For 19 crystals that contain oxygen, the table gives density of states near the Fermi level and volume per atom. The values come from LDA calculations run in GPAW.

```
crystal	DOS within 0.2 eV of the Fermi level (states/eV per atom)	volume per atom (Å³)
VO (rock salt)	1.08	8.559
CuO (wurtzite)	1.05	10.633
Fe2CO (R-3m)	0.93	8.192
VO2 (fluorite)	0.64	8.398
TaO (rock salt)	0.63	10.625
ZnCuO2 (P-4m2)	0.59	10.954
TiNbO4 (Cmmm)	0.57	10.713
Cu2GeSnO6 (R3)	0.57	10.163
CuSnO2 (P4mm)	0.42	14.301
Ba2TaRuO6 (P4/mmm)	0.39	12.755
La2ScFeO6 (P4/mmm)	0.36	11.626
AuO2 (rutile)	0.30	11.741
MoO2 (P4_2/mnm)	0.30	10.459
TiVPb2O6 (P4/mmm)	0.29	11.404
KLaNb2O6 (I-42m)	0.27	12.387
BaTaO3 (cubic perovskite)	0.22	13.188
SrCdCuO3 (Imm2)	0.12	12.624
Ca2CuO3 (Immm)	0.11	11.818
Sr2NbPbO6 (P4/mmm)	0.09	14.066
```

Of all entries, VO has the highest density of states near the Fermi level (1.08 states/eV per atom) and Sr2NbPbO6 the lowest (0.09 states/eV per atom). As a rule, the entries with a higher density of states near the Fermi level are those with a smaller volume per atom. Compare CuSnO2 with Ca2CuO3. CuSnO2 has the higher density of states near the Fermi level, 0.42 states/eV per atom against 0.11 states/eV per atom, and still its volume per atom of 14.301 Å³ is larger than the 11.818 Å³ of Ca2CuO3. ZnCuO2 and MoO2 are another exception. ZnCuO2 has the higher density of states near the Fermi level (0.59 states/eV per atom against 0.30 states/eV per atom), yet its volume per atom is larger, at 10.954 Å³ compared with 10.459 Å³. LDA usually gives volumes slightly smaller than measured, and so densities slightly too high.